Density, volume per atom and formation energy for crystals of space group I4/mmm: calculated values

The table below gives the density, volume per atom and formation energy of 9 crystals of space group I4/mmm, as calculated with MACE-MPA-0 in MACE 0.3.16. The mean atomic mass is listed for reference. It follows from the formula and is not a result of the calculations.

```
crystal   density (g/cm³)  volume per atom (Å³)  mean atomic mass (u)  formation energy (eV/atom)
FeNi3                 8.6                11.175                    58                       -0.08
InAu3Sb2             10.9                24.004                   158                       -0.10
ZrW2N3               12.4                11.216                    83                       -0.61
K4Br2O                2.4                32.243                    47                       -1.58
FePb2N2               9.5                17.424                   100                        0.57
LaO2                  6.8                13.993                    57                       -2.63
Gd2CuS4               5.9                20.501                    72                       -1.35
SrPd2Sb2              7.4                24.271                   109                       -0.75
Li2CN2                1.5                11.625                    11                       -0.76
```

The highest formation energy in the table is found for FePb2N2 (0.57 eV/atom), and the lowest for LaO2 (-2.63 eV/atom). The density and the formation energy broadly rise together: the crystals with a higher density mostly have a higher formation energy. Against this tendency, LaO2 has a higher density than Li2CN2 (6.8 g/cm³ against 1.5 g/cm³) and still a lower formation energy (-2.63 eV/atom against -0.76 eV/atom). A mean formation energy of -0.27 eV/atom is found for the 3 crystals that contain nitrogen, compared with -1.08 eV/atom for the rest.